We run SevenNet 0.13.0 with SevenNet-0 on 9 crystals of space group P3m1 that contain copper and report their calculated elastic constant C11 and Young's modulus in the table.

| crystal | C11 (GPa) | Young's modulus (GPa) |
|---|---|---|
| Al6NiCuPt2 | 183 | 93.6 |
| Zn5CuO6 | 179 | 91.3 |
| MgZnCu2O4 | 166 | 67.2 |
| MgCuO2 | 164 | 62.4 |
| Al2CuIr | 142 | 93.4 |
| MgNiCu | 138 | 93.0 |
| MgCdCu2O4 | 127 | 35.2 |
| CdCu3S4 | 93 | 37.4 |
| Cu7HgTe2S6 | 80 | 26.4 |

- At 183 GPa, the elastic constant C11 of Al6NiCuPt2 exceeds that of every other crystal here, and at 80 GPa, the elastic constant C11 of Cu7HgTe2S6 falls below all the rest.
- Crystals with a higher elastic constant C11 mostly have a higher Young's modulus as well.
- An exception is Zn5CuO6, whose elastic constant C11 of 179 GPa is higher than that of Al2CuIr (142 GPa), while its Young's modulus, 91.3 GPa, is lower than that of Al2CuIr, 93.4 GPa.
- A similar exception appears for MgZnCu2O4 and MgNiCu: the elastic constant C11 of MgZnCu2O4 is higher than that of MgNiCu (166 GPa against 138 GPa), but the Young's modulus of MgZnCu2O4 is lower (67.2 GPa against 93.0 GPa).